Maximum gap near the Fermi level and distance to the site's neighbours of point defects in crystals that contain tellurium

For 11 point defects in crystals that contain tellurium the table gives maximum gap near the Fermi level and distance to the site's neighbours. The numbers were calculated with PBEsol, run in the unnamed code.

```
crystal     crystal structure                                            defect  max. gap near the Fermi level (eV)  mean distance to neighbours (Å)
MoTe2                       –                 Se-doped, sheet, cell of 36 atoms                                1.21                             2.52
LaBiTeO2                 I4mm                        Ge-doped, cell of 25 atoms                                1.12                             2.39
ZnTe              zinc blende                                           3.7% Cl                                0.96                             2.64
MgCd5Te6                 P3m1                        Zn-doped, cell of 36 atoms                                0.88                             2.65
GaInTe2                     –                 Ge-doped, sheet, cell of 36 atoms                                0.71                             2.74
Y2Te2Se                     –                 Br-doped, sheet, cell of 35 atoms                                0.67                             2.88
Zn2TeSe                  P3m1                        Br-doped, cell of 36 atoms                                0.62                             2.70
Zn5HgTe5Se               P3m1                        Ga-doped, cell of 36 atoms                                0.37                             2.70
Cd4Te3Se                   Pm                        Al-doped, cell of 32 atoms                                0.35                             2.58
Cd3TeSe2                 P3m1                                           12.5% P                                0.28                             2.48
Cd4TeSe2S                  Pm  25% As, +2.25% biaxial strain in the (010) plane                                0.23                             2.58
```

Knowing the maximum gap near the Fermi level here tells you little about the distance to the site's neighbours.